### Crystals that contain oxygen compared by band gap and density

For 7 crystals that contain oxygen, the band gap and density given here were calculated with optB88-vdW, using VASP 6.6.1. While the other quantities are calculated, the mean atomic mass is fixed by the chemical formula. The calculations do not show that every one of these crystals can be produced, and a number of them are purely hypothetical.

| crystal | mean atomic mass (u) | band gap (eV) | density (g/cm³) |
|---|---|---|---|
| Zr2HfTiO8 (P-42m) | 45 | 3.331 | 6.77 |
| CdTiO3 (R3c) | 42 | 2.448 | 5.99 |
| AlGaO3 (Imma) | 29 | 1.962 | 5.15 |
| ScCuSeO (Pmm2) | 51 | 0.230 | 5.21 |
| ScCuSO (Pmm2) | 39 | 0.227 | 4.38 |
| CoPtSeO (R3m) | 87 | 0.000 | 10.19 |
| Ag2O (antifluorite) | 77 | 0.000 | 8.12 |

In general, a higher density goes together with a higher mean atomic mass in this set, although the relation is not strict. One departure from this pattern concerns Zr2HfTiO8 and ScCuSeO. The density of Zr2HfTiO8 is higher (6.77 g/cm³ against 5.21 g/cm³), while its mean atomic mass is lower (45 u against 51 u). The density of ScCuSeO is below that of Zr2HfTiO8 even though its atoms are heavier. This follows from the volume per atom, which is 16.21 Å³ for ScCuSeO and 10.97 Å³ for Zr2HfTiO8.